Computed ionisation energy, band gap and electron affinity for films with (100) faces

The following table contains calculated values of the ionisation energy, band gap and electron affinity for 13 films with (100) faces. The calculations were performed in VASP with HSE06. Prior to these calculations, all structures were relaxed with PBEsol.

```
crystal           crystal structure                    film  ionisation energy (eV)  band gap (eV)  electron affinity (eV)
HfO2(100)                         –   7 Å, O at the surface                    6.81          5.251                   1.563
HfTiO4(100)                   I-4m2                   7.8 Å                    7.88          4.632                   3.247
MgH2(100)                    rutile                  11.2 Å                    6.78          4.339                   2.444
YVO4(100)                  I4_1/amd                  10.7 Å                    8.35          4.300                   4.053
SiO2(100)                  P4_12_12                  10.0 Å                    8.61          3.862                   4.746
GaInO3(100)                    C2/m                  12.7 Å                    7.80          3.468                   4.332
Cd3Te2Se(100)                 I-4m2                   9.0 Å                    5.84          2.140                   3.697
MgZnO2(100)                    Pmmn                   7.5 Å                    5.70          2.120                   3.583
In3SbP2(100)                   Imm2                   8.6 Å                    5.37          1.821                   3.552
Al3As2P(100)                  I-4m2                   9.9 Å                    5.89          1.429                   4.461
CdCu2GeSe4(100)               I-42m                  14.3 Å                    6.16          1.413                   4.747
GePbSeS(100)                 Pmn2_1                  10.2 Å                    4.62          0.875                   3.748
ThHfAg2P2O2(100)                  –  8 Å, Hf at the surface                    4.27          0.813                   3.458
```

- The band gap ranges from 0.813 eV for ThHfAg2P2O2(100) to 5.251 eV for HfO2(100).
- In general, crystals with a larger band gap also have a higher ionisation energy, although the relation is not strict.
- This does not hold for HfO2(100) and SiO2(100). The band gap is 5.251 eV for HfO2(100) and 3.862 eV for SiO2(100), whereas the ionisation energy is 6.81 eV for HfO2(100) and 8.61 eV for SiO2(100), so that the ionisation energy of HfO2(100) is lower.